Calculated mean nearest-neighbour distance and basal-plane product of resistivity and mean free path of crystals that contain niobium

Listed here are 12 crystals that contain niobium with their mean nearest-neighbour distance and basal-plane product of resistivity and mean free path, calculated at the PBEsol level using the unnamed plane-wave code.

| crystal | structure | mean nearest-neighbour distance (Å) | basal-plane product of resistivity and mean free path (×10⁻¹⁶ Ω m²) |
|---|---|---|---|
| NbAlNiRu | P4mm | 2.56 | 7.806 |
| NbAlRhMo | P4mm | 2.66 | 8.576 |
| TiNb2C3 | P-3m1 | 2.19 | 9.191 |
| Nb3AlCu2 | P4/mmm | 2.74 | 7.237 |
| NbPd2 | I4/mmm | 2.73 | 12.830 |
| TaNbMo | I4mm | 2.75 | 5.626 |
| NbWC | R3m | 2.13 | 7.981 |
| TiTaNb2 | P4mm | 2.81 | 4.535 |
| NbW | P4/nmm | 2.76 | 6.795 |
| NbMo2 | I4/mmm | 2.73 | 7.634 |
| TiNbC | R3m | 2.12 | 11.286 |
| Nb2GaC | R3m | 2.33 | 9.867 |

Of the crystals in the table, TiTaNb2 has the largest mean nearest-neighbour distance (2.81 Å) and TiNbC the smallest (2.12 Å). A larger mean nearest-neighbour distance usually goes with a smaller basal-plane product of resistivity and mean free path in this table. NbPd2 does not fit this tendency: its mean nearest-neighbour distance is larger than that of NbWC (2.73 Å against 2.13 Å), yet its basal-plane product of resistivity and mean free path is larger (12.830 ×10⁻¹⁶ Ω m² against 7.981 ×10⁻¹⁶ Ω m²). A similar mean nearest-neighbour distance need not mean a similar basal-plane product of resistivity and mean free path. NbPd2 and TaNbMo have mean nearest-neighbour distances of 2.73 Å and 2.75 Å, but basal-plane products of resistivity and mean free path of 12.830 ×10⁻¹⁶ Ω m² and 5.626 ×10⁻¹⁶ Ω m².